In this exercise we look at 11 crystals of three elements. Their maximum zone-centre phonon frequency without LO shift, band gap and density were calculated with rVV10, using the unnamed code, and are listed in the table.

```
crystal	structure	max. phonon at Γ, no LO shift (cm⁻¹)	band gap (eV)	density (g/cm³)
MgMn2O8	P-3m1	981.30	1.5	2.88
GaInO3	Cmc2_1	667.75	1.2	5.96
Ga2NCl	P3m1	632.20	0.0	3.93
Sc2CCl2	P-3m1	577.59	0.8	3.14
MgAl2Se4	R-3m	449.53	0.9	3.77
ZrSeS	P2/m	300.02	0.4	4.55
TiInP2	P4/mmm	286.72	0.0	4.87
Ag2WSe4	I-42m	269.15	1.0	6.19
Zr3Te5Se	R3	210.35	0.0	5.97
Sn2AsBr	Amm2	181.64	0.0	5.55
Hf3Te5Se	R3	180.98	0.0	7.54
```

Of all the crystals listed, MgMn2O8 has the highest maximum zone-centre phonon frequency without LO shift (981.30 cm⁻¹) and Hf3Te5Se the lowest (180.98 cm⁻¹). A higher density mostly goes with a lower maximum zone-centre phonon frequency without LO shift in this table. Compare GaInO3 with MgAl2Se4. The density of GaInO3 is higher (5.96 g/cm³ against 3.77 g/cm³), while its maximum zone-centre phonon frequency without LO shift is higher (667.75 cm⁻¹ against 449.53 cm⁻¹). GaInO3 and Zr3Te5Se have nearly the same density (5.96 g/cm³ and 5.97 g/cm³), but clearly different values of maximum zone-centre phonon frequency without LO shift: 667.75 cm⁻¹ and 210.35 cm⁻¹.